## Maximum zone-centre phonon frequency without LO shift, Poisson's ratio and mean nearest-neighbour distance of crystals of the CsCl type

Below are the maximum zone-centre phonon frequency without LO shift, Poisson's ratio and mean nearest-neighbour distance of 7 crystals of the CsCl type, all computed with SevenNet-0 using SevenNet.

\begin{tabular}{lrrr}
\hline
crystal & max. phonon at Γ, no LO shift (cm⁻¹) & Poisson's ratio & mean nearest-neighbour distance (Å) \\
\hline
WMo & 103.4 & 0.4713 & 2.7533 \\
CoCu & 239.0 & 0.3896 & 2.4607 \\
MgPd & 187.2 & 0.3997 & 2.7603 \\
InPd & 110.6 & 0.4562 & 2.8653 \\
NbMo & 133.6 & 0.4253 & 2.8068 \\
AlCo & 247.2 & 0.3282 & 2.4725 \\
AlRu & 195.7 & 0.3533 & 2.6043 \\
\hline
\end{tabular}

A higher maximum zone-centre phonon frequency without LO shift tends to go with a lower Poisson's ratio. Not all crystals follow this. CoCu has a higher maximum zone-centre phonon frequency without LO shift than AlRu (239.0 cm⁻¹ against 195.7 cm⁻¹) but a higher Poisson's ratio (0.3896 against 0.3533). Of all entries, WMo has the highest Poisson's ratio (0.4713) and AlCo the lowest Poisson's ratio (0.3282).